Table of computed densities of states near the Fermi level for crystals of four elements

Below we give the densities of states near the Fermi level for 18 crystals of four elements, as calculated with WC in Quantum ESPRESSO. Before computing these values, we optimize the structures with PBE. Unlike the other columns, the mean atomic mass is not a calculated result. It follows from the formula alone.

| crystal | structure | mean atomic mass (u) | DOS within 0.2 eV of the Fermi level (states/eV per atom) |
|---|---|---|---|
| HfTa4NbC4 | C2/m | 104.32 | 0.31 |
| NiPtSiGe | Pm | 88.62 | 0.36 |
| Ni3Ir3Si2Ge | P-6 | 97.95 | 0.56 |
| Zr2Ni2Si3Ge | Pm | 57.09 | 0.57 |
| TiAl2PbO6 | P-3m1 | 40.50 | 0.41 |
| NiPt3Si3Ge | Pm | 100.10 | 0.27 |
| KFeSeS | Cc | 51.49 | 0.49 |
| ZrMoCN | R3m | 53.30 | 0.38 |
| YPbPSe | P4/mmm | 101.51 | 0.04 |
| Co2Cu4PdPt | P4mm | 84.19 | 0.75 |
| RbTaCuN2 | P-4m2 | 71.60 | 0.61 |
| NiPtIr2Ge4 | Pm | 116.09 | 0.20 |
| Ca2TiNbO6 | P4/mmm | 31.69 | 0.20 |
| V2PtP2Br2 | C2/m | 74.10 | 0.52 |
| InNiAu2Sn | P3m1 | 137.23 | 0.43 |
| InTlSeS | P4/mmm | 107.56 | 0.50 |
| TiMo3CN3 | P3m1 | 48.72 | 0.58 |
| ZrHf2Ti2N5 | R-3m | 61.40 | 0.39 |

No systematic connection between density of states near the Fermi level and mean atomic mass appears in these data. The density of states near the Fermi level ranges from 0.04 states/eV per atom for YPbPSe to 0.75 states/eV per atom for Co2Cu4PdPt.